For 16 selenium vacancies, the table gives the defect formation energy, outward shift of the neighbours and gap between filled and empty levels as calculated with PBE in VASP 6.6.1.

```
crystal      crystal structure                                                       defect  defect formation energy (eV)  mean outward shift of neighbours (Å)  gap between filled and empty levels (eV)
Be4CdSe4S                 Imm2                   Se vacancy (3-fold site), cell of 29 atoms                          3.21                                  0.20                                      2.30
Mg4CdSe5                   R3m                   Se vacancy (site 1 of 5), cell of 29 atoms                          3.47                                 -0.28                                      1.54
Zn4TeSe3                 P-43m                                 Se vacancy, cell of 31 atoms                          3.09                                  0.02                                      1.46
MgCd4Se5                   R3m                   Se vacancy (site 3 of 5), cell of 29 atoms                          2.68                                 -0.32                                      1.03
Cs2Se5              P2_12_12_1                   Se vacancy (site 4 of 5), cell of 27 atoms                         -0.57                                  0.21                                      0.94
Bi2Se3O10                 C2/c                   Se vacancy (4-fold site), cell of 29 atoms                          4.79                                 -0.69                                      0.92
CdHgSeS                   Pmm2                                 Se vacancy, cell of 31 atoms                          1.58                                 -0.12                                      0.83
MgSe                 rock salt                                 Se vacancy, cell of 53 atoms                          3.83                                 -0.07                                      0.61
KAg3Se2                   C2/m                   Se vacancy (site 2 of 2), cell of 35 atoms                          1.50                                 -0.54                                      0.56
BiSb3Te3Se3                  –  Se vacancy (next to 1 Bi and 5 Sb), sheet, cell of 19 atoms                          1.73                                 -0.10                                      0.32
BiSbSe3                      –  Se vacancy (next to 2 Bi and 1 Sb), sheet, cell of 19 atoms                          1.44                                 -0.07                                      0.32
GeSb2Te2Se2                  –            Se vacancy (6-fold site), sheet, cell of 27 atoms                          1.57                                 -0.02                                      0.26
Cd5TeSe4                   R3m                   Se vacancy (site 4 of 4), cell of 29 atoms                          2.61                                 -0.27                                      0.15
CuBiSeO                 P4/nmm                                 Se vacancy, cell of 31 atoms                          2.23                                 -0.29                                      0.15
KPt2Se3                   R-3m                                 Se vacancy, cell of 23 atoms                          2.58                                 -0.15                                      0.03
Bi2SeO2                 I4/mmm                                 Se vacancy, cell of 24 atoms                          2.47                                  0.01                                      0.00
```

In the table, the largest outward shift of the neighbours belongs to the Se vacancy in Cs2Se5 (0.21 Å) and the smallest outward shift of the neighbours to the Se vacancy in Bi2Se3O10 (-0.69 Å). The outward shift of the neighbours and the defect formation energy show no clear relation in this table.

Defect energies are for neutral defects, with atoms exchanged with the pure elements.